## Elastic constant C12, mean nearest-neighbour distance, density and maximum zone-centre phonon frequency without LO shift of crystals of space group F-43m

The table below lists the elastic constant C12, mean nearest-neighbour distance, density and maximum zone-centre phonon frequency without LO shift of 20 crystals of space group F-43m, all calculated with PET-MAD-S 1.6 in UPET.

| crystal | C12 (GPa) | mean nearest-neighbour distance (Å) | density (g/cm³) | max. phonon at Γ, no LO shift (cm⁻¹) |
|---|---|---|---|---|
| BaHfMoO6 | 80.1 | 2.0400 | 6.55 | 881 |
| CsKTeCl6 | 9.3 | 2.8016 | 3.06 | 287 |
| TiCu4Ag | 100.6 | 2.5413 | 8.67 | 361 |
| HfTiAl4 | 43.1 | 2.7382 | 5.64 | 531 |
| LiIn2Ag | 52.0 | 2.9675 | 7.11 | 234 |
| BaLaMg4 | 18.8 | 3.3703 | 3.32 | 251 |
| Cu4PdSn | 103.8 | 2.5722 | 9.74 | 331 |
| Ag2HgBi | 72.3 | 3.0903 | 11.43 | 73 |
| CaHg5 | 36.6 | 3.2254 | 10.79 | 125 |
| Sc2AuSn | 102.7 | 3.0067 | 8.05 | 188 |
| Li2AuGe | 59.7 | 2.6739 | 8.00 | 380 |
| CaLiTl2 | 33.6 | 3.2044 | 7.47 | 239 |
| KGaIn2 | 22.9 | 3.2668 | 5.24 | 172 |
| AlCuAgPd | 130.5 | 2.6464 | 8.87 | 250 |
| Zn4SeO7 | 128.2 | 1.8490 | 5.10 | 672 |
| InCu2Ag | 107.7 | 2.7154 | 9.42 | 173 |
| NaInGeF6 | 22.6 | 1.9930 | 3.79 | 600 |
| SrHfMoO6 | 72.7 | 2.0223 | 6.09 | 936 |
| CsNaGeBr6 | 7.7 | 2.6968 | 3.66 | 210 |
| MgCdAuSn | 67.1 | 3.0220 | 8.84 | 146 |

Reading down the maximum zone-centre phonon frequency without LO shift column, SrHfMoO6 has the highest value at 936 cm⁻¹, and Ag2HgBi has the lowest at 73 cm⁻¹. Now compare maximum zone-centre phonon frequency without LO shift with mean nearest-neighbour distance. On the whole, the crystals with a higher maximum zone-centre phonon frequency without LO shift are the ones whose mean nearest-neighbour distance is smaller. A departure from this is found for BaLaMg4 and InCu2Ag. Although the maximum zone-centre phonon frequency without LO shift of BaLaMg4 is higher (251 cm⁻¹ versus 173 cm⁻¹), its mean nearest-neighbour distance is larger (3.3703 Å versus 2.7154 Å).